Calculated Young's modulus and transverse speed of sound of crystals of space group P31m

The following table contains calculated Young's modulus and transverse speed of sound for 10 crystals of space group P31m. The calculations were done with PBE in VASP.

| crystal | Young's modulus (GPa) | transverse speed of sound (km/s) |
|---|---|---|
| Hf2TiSi3C6 | 183.62 | 3.381 |
| GaIn5P6 | 84.66 | 2.715 |
| ScAl5N6 | 249.64 | 5.488 |
| HfTi2Si3C6 | 198.59 | 3.950 |
| Na2LiGa3Se3S3 | 47.57 | 2.100 |
| Al3In3Sb2As3P | 72.73 | 2.500 |
| Zn3Hg3Te2Se3S | 46.97 | 1.651 |
| B6AsP2N3 | 385.49 | 6.658 |
| Li3Al2GaO6 | 119.06 | 3.867 |
| Al3Ga3Sb3As2P | 85.58 | 2.782 |

Looking at the Young's moduli and transverse speeds of sound together, a higher Young's modulus is mostly accompanied by a higher transverse speed of sound. The tendency does not hold for Hf2TiSi3C6 and Li3Al2GaO6. The Young's modulus of Hf2TiSi3C6 is higher (183.62 GPa, against 119.06 GPa for Li3Al2GaO6). Its transverse speed of sound is lower (3.381 km/s, against 3.867 km/s).

Whether all of these crystals can be prepared is not something these calculations show. Several exist only as hypothetical structures.